Using VASP 6.6.1 at the LAK level, we have calculated the lattice parameter a and band gap of 11 crystals of space group P-4m2 that contain tin, and the table below sets them side by side. Unlike the other columns, the mean atomic mass is not calculated but simply read off from the formula.

| crystal | mean atomic mass (u) | a (Å) | band gap (eV) |
|---|---|---|---|
| SiGeSn2 | 84.53 | 4.37 | 0.27 |
| GeSn2C | 80.52 | 4.01 | 0.00 |
| SiGe2Sn | 73.01 | 4.18 | 0.36 |
| SiSn2C | 69.38 | 3.95 | 0.00 |
| Si2GeSn | 61.88 | 4.13 | 0.67 |
| ZnSnP2 | 61.51 | 4.05 | 1.18 |
| HfSnO4 | 60.20 | 3.57 | 2.84 |
| Si7Ge8Sn | 56.02 | 4.02 | 0.84 |
| GeSnC2 | 53.84 | 3.43 | 2.03 |
| Si3Sn | 50.74 | 4.06 | 0.75 |
| Si7Sn | 39.41 | 3.96 | 0.79 |

On the whole, crystals with a larger band gap tend to have a lower mean atomic mass, although the trend is not without exceptions. Looking closely, HfSnO4 and Si7Sn do not fit the pattern. The band gap is 2.84 eV for HfSnO4 and 0.79 eV for Si7Sn, while the mean atomic mass is 60.20 u for HfSnO4 and 39.41 u for Si7Sn, so the mean atomic mass of HfSnO4 is higher. For the 7 crystals that contain silicon, the mean band gap is 0.53 eV, and for all the others it is 1.51 eV.